## Comparing lattice parameter a and density across crystals of space group Pmma that contain copper

Below are 6 crystals of space group Pmma that contain copper. Their lattice parameter a and density come from calculations with PBEsol in the unnamed plane-wave code. Unlike the other columns, the mean atomic mass is not calculated. It is taken from the formula.

| crystal | a (Å) | density (g/cm³) | mean atomic mass (u) |
|---|---|---|---|
| CuW | 4.3342 | 15.1 | 123.69 |
| ZnCuO2 | 5.5151 | 4.9 | 40.23 |
| AlCu | 4.3032 | 5.8 | 45.26 |
| ZnCu | 4.2013 | 8.7 | 64.46 |
| Nb2Co2CuAg | 4.9817 | 9.5 | 79.18 |
| TiCu | 4.3814 | 6.8 | 55.71 |

Of all the crystals, CuW has the highest density (15.1 g/cm³). ZnCuO2 has the lowest density (4.9 g/cm³). Sorting by density and sorting by mean atomic mass give the same list. Every crystal keeps its place.